Calculated basal-plane phonon-limited resistivity at 300 K, density of states near the Fermi level and shear modulus of crystals that contain titanium

I calculated the basal-plane phonon-limited resistivity at 300 K, density of states near the Fermi level and shear modulus of 8 crystals that contain titanium with PBEsol, running the unnamed code, and set out the values in the table below.

```
crystal,structure,basal-plane phonon-limited resistivity at 300 K (μΩ cm),DOS within 0.2 eV of the Fermi level (states/eV per atom),shear modulus (GPa)
YTiGa,P4/nmm,83.8,1.2,37
TiNbAl2,I-4m2,36.9,0.7,68
TiNb2Si2,P4/mbm,32.3,0.3,132
TiTa3Ru2,P4/mmm,32.0,0.7,65
HfTiC,R3m,21.9,0.6,82
HfTi2N3,I4/mmm,19.6,0.4,182
Zr2TiN3,P-3m1,17.4,0.3,168
Ti4InSnC2,P-6m2,13.0,0.4,105
```

Looking down the table, I see that the crystals with a higher density of states near the Fermi level mostly show a lower shear modulus. Consider HfTi2N3 and TiNb2Si2. The density of states near the Fermi level is 0.4 states/eV per atom for HfTi2N3 and 0.3 states/eV per atom for TiNb2Si2, so HfTi2N3 has the higher density of states near the Fermi level. Its shear modulus, however, is higher: 182 GPa, as against 132 GPa.